In the table that follows, 8 crystals that contain platinum are listed together with their formation energy and Fermi velocity. These values were not measured but calculated, with MS2 in VASP.

| crystal | formation energy (eV/atom) | mean Fermi velocity (×10⁵ m/s) |
|---|---|---|
| Cd2Pt (antifluorite) | -0.14 | 10.514 |
| AlCuAgPt (F-43m) | -0.31 | 10.896 |
| Pt3Sn (Cu3Au type) | -0.45 | 3.219 |
| Pt2SiGe (P4mm) | -0.45 | 7.992 |
| In2Pt (antifluorite) | -0.51 | 11.588 |
| ZnPt (P4/mmm) | -0.57 | 11.813 |
| Ga2Pt (antifluorite) | -0.60 | 10.861 |
| Al2Pt (antifluorite) | -0.86 | 10.140 |

The formation energy ranged from -0.86 eV/atom for Al2Pt to -0.14 eV/atom for Cd2Pt. The values of the Fermi velocity were scattered without a clear pattern when set against the formation energy. The series Al2Pt -0.86 eV/atom, Ga2Pt -0.60 eV/atom, In2Pt -0.51 eV/atom showed a steady rise of the formation energy as one element was replaced by the next one down its group.